Results for films that contain lanthanum: mean nearest-neighbour distance, work function and density of states near the Fermi level

The table lists the mean nearest-neighbour distance, work function and density of states near the Fermi level of 10 films that contain lanthanum, calculated with PBEsol in the unnamed plane-wave code.

```
crystal         crystal structure                    film  mean nearest-neighbour distance (Å)  work function (eV)  DOS within 0.2 eV of the Fermi level (states/eV per atom)
LaLu(11-20)               WC type                  10.6 Å                                3.401                2.92                                                       1.71
La2BiTe(110)             I4_1/amd                   9.2 Å                                3.173                3.22                                                       0.60
Th3LaZn2(110)                Fmm2                   7.3 Å                                2.966                3.23                                                       1.30
LaPbSe2(110)                    –  8 Å, Pb at the surface                                2.961                3.68                                                       0.57
La2Ni2Sn(100)              P4/mbm                  11.2 Å                                2.670                2.55                                                       0.65
LaAlSi2(11-20)              P-3m1                  10.4 Å                                2.597                3.68                                                       0.36
LaPt2Si2(110)              P4/nmm                   6.4 Å                                2.555                4.00                                                       0.67
LaRu2As2(100)              I4/mmm                   6.3 Å                                2.530                4.06                                                       0.77
LaCoSi(100)                P4/nmm                   8.0 Å                                2.437                3.06                                                       0.57
LaNi2P2(100)               I4/mmm                   7.9 Å                                2.338                3.92                                                       0.68
```

LaLu(11-20) shows the highest density of states near the Fermi level in the table (1.71 states/eV per atom). The lowest density of states near the Fermi level belongs to LaAlSi2(11-20) (0.36 states/eV per atom). In this set, the density of states near the Fermi level does not follow the mean nearest-neighbour distance in any clear way. A mean density of states near the Fermi level of 0.53 states/eV per atom is found for the 3 crystals that contain silicon. The other crystals average 0.90 states/eV per atom.